### Calculated maximum shift of a host atom and defect formation energy of antimony interstitials

Calculations with PBEsol in VASP gave the maximum shift of a host atom and defect formation energy shown here. The set covers 10 antimony interstitials.

```
crystal      crystal structure                                                                       defect  max. shift of a host atom (Å)  defect formation energy (eV)
Ga7SbAs5P                  R3m                                            Sb interstitial, cell of 43 atoms                           2.22                           3.1
Zr4GeSb7                    Pm                                            Sb interstitial, cell of 25 atoms                           2.27                           5.1
Li3Sb                 P6_3/mmc  Sb interstitial, +2.4% biaxial strain in the (0001) plane, cell of 25 atoms                           2.33                           0.8
BaSb2O6                  P-31m                                            Sb interstitial, cell of 28 atoms                           0.93                           4.4
Ga2SbAs                    R3m                                            Sb interstitial, cell of 29 atoms                           1.43                           2.9
Al5SbAs4                 I-4m2                                            Sb interstitial, cell of 31 atoms                           1.86                           3.6
Ga3SbAsP                  Imm2                                            Sb interstitial, cell of 31 atoms                           1.37                           2.9
AlIn4SbAs4                 R3m                                            Sb interstitial, cell of 31 atoms                           1.91                           2.8
SrZrPd2Sb2                 R3m                                            Sb interstitial, cell of 25 atoms                           0.49                           2.5
Al3GaSb2As2               Amm2                                            Sb interstitial, cell of 33 atoms                           2.01                           3.1
```

The defect formation energy spans from 0.8 eV for the Sb interstitial in Li3Sb to 5.1 eV for the Sb interstitial in Zr4GeSb7. In this set, the defect formation energy does not follow the maximum shift of a host atom.

The defects are neutral. Their energies are for atoms exchanged with the pure elements.